Formation energy, maximum atomic spin moment and volume per atom of crystals that contain cobalt: calculated values

The following table gives calculated values of the formation energy, maximum atomic spin moment and volume per atom for 15 crystals that contain cobalt. All calculations were carried out with PBE+U in VASP.

```
crystal               formation energy (eV/atom)  max. spin moment of an atom (μB)  volume per atom (Å³)
NbFe3Co2O8 (C2)                            -1.87                              4.26                  11.7
LaMn6CoO12 (C2/m)                          -2.16                              4.03                  10.8
Sc2CoBiO6 (Cc)                             -2.60                              2.98                  13.1
EuFe4Co5Ge4 (I4/mcm)                       -0.15                              6.72                  13.7
KV2CoO7 (P2/c)                             -2.12                              0.00                  12.3
Rb2FeCoF6 (Fm-3m)                          -2.56                              4.25                  15.0
Rb2Co2As2O7 (Imm2)                         -1.64                              2.94                  19.6
GdCo9Ge4 (I4/mcm)                          -0.25                              6.94                  13.0
CoWO3F (P2_1/c)                            -2.00                              2.72                  11.6
Nb2MnCo2O8 (C2/c)                          -2.38                              4.61                  11.9
CaCo11O16 (P-4m2)                          -1.51                              2.65                   9.9
Zr2CoAgF11 (P-1)                           -3.38                              2.82                  15.3
RbCoAs3O9 (P1)                             -1.71                              2.75                  16.1
Cs2CoSiO4 (Cmc2_1)                         -2.32                              2.66                  19.4
GdFe2CoGe2 (P6/mmm)                        -0.25                              7.04                  15.2
```

The largest volume per atom in the table was that of Rb2Co2As2O7, 19.6 Å³, and the smallest was that of CaCo11O16, 9.9 Å³. No clear relation between the formation energy and the volume per atom appeared in this table. For the 3 crystals that contain rubidium, the mean volume per atom was 16.9 Å³. For the rest of the table it was 13.2 Å³.